## Results for crystals of space group P4_2/nmc: density, band gap and lattice parameter a

Listed here are the density, band gap and lattice parameter a of 9 crystals of space group P4_2/nmc, as obtained from PBE+D3(BJ) calculations run in GPAW. Unlike the other columns, the mean atomic mass is taken from the formula, not from the calculations.

```
crystal  density (g/cm³)  band gap (eV)  a (Å)  mean atomic mass (u)
ZnCl2               3.16            3.8  3.672                 45.43
MnCl2               2.72            1.8  3.881                 41.95
ZrS2                4.29            0.8  4.368                 51.78
GeS2                3.44            1.0  3.490                 45.58
GeTe2               5.93            0.0  4.125                109.28
CdCl2               4.04            2.7  4.414                 61.10
HgI2                6.23            1.1  4.423                151.46
SiS2                2.49            1.5  3.355                 30.74
GeO2                4.90            2.1  3.058                 34.88
```

The highest density in the table belongs to HgI2, at 6.23 g/cm³. The lowest belongs to SiS2, at 2.49 g/cm³. In most cases, the crystals with a higher density are also those with a higher mean atomic mass. Compare GeO2 with GeS2. The density of GeO2 is higher (4.90 g/cm³ against 3.44 g/cm³), while its mean atomic mass is lower (34.88 u against 45.58 u), contrary to the tendency. Although the atoms of GeS2 are heavier than those of GeO2, GeS2 is the less dense crystal. This is explained by the space its atoms occupy: the volume per atom is 21.98 Å³ for GeS2 and 11.82 Å³ for GeO2. Since density is mean atomic mass over volume per atom, the larger volume outweighs the heavier atoms. The 3 crystals that contain chlorine have a mean density of 3.31 g/cm³. For the others, the mean is 4.55 g/cm³.